### Lattice parameter c, minimum direct gap and effective hole mass for a set of crystals of space group P-3m1 that contain iodine

Below are the calculated lattice parameter c, minimum direct gap and effective hole mass of 7 crystals of space group P-3m1 that contain iodine. All values were obtained with PBE in the unnamed code. Whether every crystal listed here can be synthesized is not shown by calculations of this kind. Some are known only as hypothetical structures.

\begin{tabular}{lrrr}
\hline
crystal & c (Å) & minimum direct gap (eV) & hole mass (mₑ) \\
\hline
K3IBr2 & 11.9127 & 3.691 & 1.54 \\
Ag3IBr2 & 10.2227 & 0.790 & 0.52 \\
Cs2LiPb3I9 & 11.0521 & 1.528 & 0.17 \\
Cs2TlPb3I9 & 11.0764 & 1.524 & 0.17 \\
Cs2NaPb3I9 & 11.0733 & 1.521 & 0.17 \\
Cs2RbPb3I9 & 11.0633 & 1.478 & 0.15 \\
Cs2RbGe3I9 & 10.3641 & 0.621 & 0.07 \\
\hline
\end{tabular}

In most cases, a larger lattice parameter c goes with a larger minimum direct gap. Cs2NaPb3I9 and Cs2LiPb3I9 run against this tendency: Cs2NaPb3I9 has the larger lattice parameter c (11.0733 Å against 11.0521 Å), yet its minimum direct gap is smaller (1.521 eV against 1.528 eV). Of the crystals listed, K3IBr2 has the largest lattice parameter c (11.9127 Å) and Ag3IBr2 the smallest lattice parameter c (10.2227 Å).